Calculations with PBEsol in SIESTA gave the formation energy, effective hole mass and volume per atom of 13 crystals that contain silver. The table below shows the results.

| crystal | structure | formation energy (eV/atom) | hole mass (mₑ) | volume per atom (Å³) |
|---|---|---|---|---|
| Rb2TaAgS4 | Fddd | -1.1611 | 1.4 | 28.76 |
| LiGa2AgSe4 | I-4 | -0.6531 | 0.4 | 24.19 |
| GaAgSnS4 | I-4 | -0.4770 | 0.4 | 23.30 |
| Mg2AlAgTe4 | I-42m | -0.5230 | 0.4 | 32.17 |
| LaAgSe2 | P2_12_12_1 | -1.2201 | 0.7 | 26.22 |
| AlGaAg2Se4 | I-4 | -0.4583 | 0.3 | 24.53 |
| AgAuI2 | P3m1 | -0.1474 | 0.2 | 34.06 |
| LiAgB2Te4 | I-4 | 0.0092 | 0.3 | 23.63 |
| CaAg2S2 | P-3m1 | -0.9652 | 0.4 | 20.08 |
| K2TaAgS4 | Fddd | -1.1283 | 1.3 | 26.79 |
| CdAg2SiS4 | I-42m | -0.4752 | 0.9 | 21.84 |
| Li4AgCl5 | I4/mmm | -1.6916 | 0.6 | 17.81 |
| Li2AgF3 | I4/mmm | -2.2353 | 1.1 | 11.66 |

The formation energy and the effective hole mass tend to move in opposite directions. A higher formation energy usually goes with a smaller effective hole mass. The tendency does not hold for CdAg2SiS4 and CaAg2S2. The formation energy of CdAg2SiS4 is higher: -0.4752 eV/atom against -0.9652 eV/atom. But its effective hole mass is larger: 0.9 mₑ against 0.4 mₑ. The smallest effective hole mass is found for AgAuI2, with 0.2 mₑ. The largest is found for Rb2TaAgS4, with 1.4 mₑ. With a formation energy of -0.4770 eV/atom, GaAgSnS4 is close to CdAg2SiS4 at -0.4752 eV/atom. Yet the effective hole mass of GaAgSnS4 is 0.4 mₑ, against 0.9 mₑ for CdAg2SiS4. The table holds 5 crystals that contain sulfur. The mean effective hole mass is 0.9 mₑ for these and 0.5 mₑ for the rest.